### Point defects in crystals that contain antimony compared by substitution energy, maximum gap near the Fermi level and distance to the site's neighbours

For 14 point defects in crystals that contain antimony we calculated the substitution energy, maximum gap near the Fermi level and distance to the site's neighbours with LDA, running CP2K 2026.2, and the results are summarised below.

```
crystal	crystal structure	defect	substitution energy (eV)	max. gap near the Fermi level (eV)	mean distance to neighbours (Å)
BiSbTe2Se	R3m	Br-doped, cell of 30 atoms	-0.5	0.21	3.0676
GeSb2Te2S2	R3m	Pb-doped, cell of 28 atoms	-0.5	0.26	2.9747
Sb4Te3Se3	–	Cl-doped, sheet, cell of 20 atoms	-0.4	0.26	2.8682
Sb2Te2Se	P-1	Br-doped, cell of 30 atoms	-0.3	0.24	3.1355
Al5InSb6	Pm	Se-doped, cell of 24 atoms	0.0	0.22	2.6004
GeSb2Te4	R3m	Ag-doped, cell of 28 atoms	0.2	0.26	2.8232
Sb2TeSeS	R3m	Br-doped, −1.5% biaxial strain in the (0001) plane, cell of 35 atoms	0.3	0.39	3.0524
PbSb2Te4	R-3m	P-doped, cell of 28 atoms	0.9	0.29	2.6602
GeBi2Sb2Te7	P-3m1	P-doped, cell of 36 atoms	0.9	0.23	2.7813
GeBiSbTe4	R3m	P-doped, cell of 28 atoms	0.9	0.31	2.7151
BiSbTeSe2	Cm	P-doped, cell of 30 atoms	1.2	0.21	2.7096
Al2SbAs	C222	Sn-doped, cell of 24 atoms	1.4	0.64	2.7285
Al4Sb2AsP	R3m	Si-doped, cell of 32 atoms	1.8	0.69	2.4228
BSb	zinc blende	C-doped, cell of 54 atoms	2.6	0.37	2.2477
```

- Splitting the table, the 10 crystals that contain tellurium give a mean substitution energy of 0.3 eV, the remainder 1.4 eV.
- In most cases a crystal with a higher substitution energy has a smaller distance to the site's neighbours.
- One exception is P-doped GeBi2Sb2Te7, whose substitution energy of 0.9 eV is higher than the 0.0 eV of Se-doped Al5InSb6, whilst its distance to the site's neighbours, 2.7813 Å, is larger than 2.6004 Å.

Defect energies refer to neutral defects, with atoms exchanged with the pure elements.